**A table of minimum direct gaps for crystals that contain sulfur**

For 12 crystals that contain sulfur, the minimum direct gaps were computed with HSE06 in PySCF 2.15.1, and the results appear in the table. The calculations started from structures that had already been relaxed with PBEsol. The average atomic mass came from the formula alone, not from the calculations.

| crystal | structure | mean atomic mass (u) | minimum direct gap (eV) |
|---|---|---|---|
| K2S3 | Cmc2_1 | 34.88 | 2.34 |
| LiAgS | half-Heusler | 48.96 | 1.04 |
| KLaS2 | R-3m | 60.53 | 3.67 |
| CuInS2 | I-42d | 60.62 | 0.71 |
| In2Cu2SeS3 | C2 | 66.49 | 0.72 |
| Zn3TeSeS | Imm2 | 72.46 | 1.90 |
| Cd3HgS4 | Cm | 83.26 | 1.46 |
| CsLaS2 | R-3m | 83.98 | 3.47 |
| Cd4TeSe2S | P3m1 | 95.91 | 0.66 |
| Tl3AsS3 | R3m | 112.03 | 1.23 |
| Cs2HgS | Heusler | 124.62 | 2.61 |
| Pb2SeS | R-3m | 131.36 | 0.75 |

The minimum direct gap ranged from 0.66 eV for Cd4TeSe2S to 3.67 eV for KLaS2. Knowing the mean atomic mass of a crystal here said little about its minimum direct gap.

Among the 4 crystals that contain selenium, the minimum direct gap averaged 1.01 eV, against 2.07 eV among the rest. Although the mean atomic mass of Cd3HgS4 (83.26 u) was close to that of CsLaS2 (83.98 u), their minimum direct gaps differed markedly, at 1.46 eV and 3.47 eV.